**Calculated volume per atom, formation energy, refractive index at 193 nm and band gap of crystals that contain lanthanum**

Listed here are 12 crystals that contain lanthanum with their volume per atom, formation energy, refractive index at 193 nm and band gap, all calculated at the PBEsol level using VASP 6.6.1.

| crystal | volume per atom (Å³) | formation energy (eV/atom) | refractive index at 193 nm | band gap (eV) |
|---|---|---|---|---|
| LaAlO3 (cubic perovskite) | 10.7 | −3.45 | 2.50 | 3.426 |
| LaAlO3 (R-3c) | 10.8 | −3.45 | 2.43 | 3.948 |
| La2AlGaO6 (R-3) | 11.2 | −3.13 | 2.51 | 4.298 |
| LaTiAl2O6 (P-3m1) | 11.5 | −2.96 | 2.26 | 0.000 |
| La2ScAlO6 (R-3) | 11.9 | −3.53 | 2.55 | 4.390 |
| LaLuAl2O6 (P-3m1) | 12.3 | −3.23 | 2.55 | 3.228 |
| La2AlInO6 (R-3) | 12.3 | −2.99 | 2.53 | 4.142 |
| LaYAl2O6 (P-3m1) | 12.5 | −3.25 | 2.40 | 3.450 |
| LaAl2BiO6 (P-3m1) | 13.1 | −2.59 | 2.29 | 2.118 |
| LaLu4Y3O12 (Pm) | 13.6 | −3.58 | 2.80 | 4.322 |
| LaSeO (Cmce) | 20.3 | −2.66 | 2.46 | 0.419 |
| LaTeO (Cmce) | 22.9 | −2.44 | 1.91 | 0.000 |

- On the whole, the band gap is larger where the refractive index at 193 nm is higher.
- One exception is LaLuAl2O6, whose refractive index at 193 nm of 2.55 is higher than the 2.43 of LaAlO3 (R-3c), whilst its band gap, 3.228 eV, is smaller than 3.948 eV.
- The tendency also fails for LaSeO and LaYAl2O6, where LaSeO has the higher refractive index at 193 nm, at 2.46 against 2.40, while its band gap of 0.419 eV is smaller than the 3.450 eV of LaYAl2O6.
- LaLu4Y3O12 has the highest refractive index at 193 nm in the table (2.80), and LaTeO the lowest refractive index at 193 nm (1.91).
- Although their refractive indices at 193 nm are close, at 2.26 for LaTiAl2O6 and 2.29 for LaAl2BiO6, the band gaps differ clearly: 0.000 eV against 2.118 eV.

With PBEsol, band gaps are typically smaller than those measured.